**The lattice parameter a, minimum optical phonon frequency and maximum zone-centre phonon frequency without LO shift of crystals with the Heusler structure that contain molybdenum from calculation**

We start with 6 crystals with the Heusler structure that contain molybdenum. Their lattice parameter a, minimum optical phonon frequency and maximum zone-centre phonon frequency without LO shift were calculated with LDA in GPAW 26.7.0, and the table shows the results.

| crystal | a (Å) | min. optical phonon at Γ (cm⁻¹) | max. phonon at Γ, no LO shift (cm⁻¹) |
|---|---|---|---|
| Ta2HgMo | 6.4882 | 117.01 | 188 |
| Ta2ZnMo | 6.3080 | 118.62 | 207 |
| Al2NiMo | 5.9263 | 185.53 | 333 |
| Ti2RuMo | 6.1106 | 185.97 | 278 |
| Ti2CuMo | 6.0883 | 188.94 | 259 |
| TiTaMo2 | 6.2715 | 190.40 | 274 |

As a rule, though not without exceptions, the crystals whose maximum zone-centre phonon frequency without LO shift is higher have a smaller lattice parameter a. One exception is worth pointing out: Ti2RuMo has a higher maximum zone-centre phonon frequency without LO shift than Ti2CuMo (278 cm⁻¹ against 259 cm⁻¹), but its lattice parameter a is larger, 6.1106 Å compared with 6.0883 Å.